### Calculated density of states near the Fermi level and Fermi velocity of crystals of space group R-3m that contain carbon

To get a feel for how such data can be read, we start from a table of 9 crystals of space group R-3m that contain carbon. Their density of states near the Fermi level and Fermi velocity were calculated with LDA in FLEUR MaX-R8.1. The geometry of each crystal was taken from a previous relaxation, which used PBE as its method. The mean atomic mass is listed only for comparison, since it can be found from the formula without any calculation.

```
crystal,DOS within 0.2 eV of the Fermi level (states/eV per atom),mean atomic mass (u),mean Fermi velocity (×10⁵ m/s)
CrMoC2,0.8,42.99,3.00
Ti2CO,0.4,30.94,4.48
NbVC2,0.4,41.97,4.77
ZrMoC2,0.3,52.80,4.90
HfMoC2,0.3,74.62,4.97
TiMoC2,0.3,41.96,5.16
ZrTiC2,0.2,40.78,5.38
ZrHfC2,0.2,73.43,5.86
HfNbC2,0.3,73.85,6.31
```

- There is a clear inverse trend between the density of states near the Fermi level and the Fermi velocity. On the whole, the crystals with a higher density of states near the Fermi level show a lower Fermi velocity.
- We should not expect the rule to hold for every pair. For HfNbC2 and ZrTiC2, the density of states near the Fermi level values are 0.3 states/eV per atom and 0.2 states/eV per atom, so HfNbC2 has the higher one, but the Fermi velocity values are 6.31 ×10⁵ m/s and 5.38 ×10⁵ m/s, and the Fermi velocity of HfNbC2 is higher.
- If we separate the crystals that contain hafnium from the others, we find a mean Fermi velocity of 5.71 ×10⁵ m/s for these 3 and 4.62 ×10⁵ m/s for the remaining ones.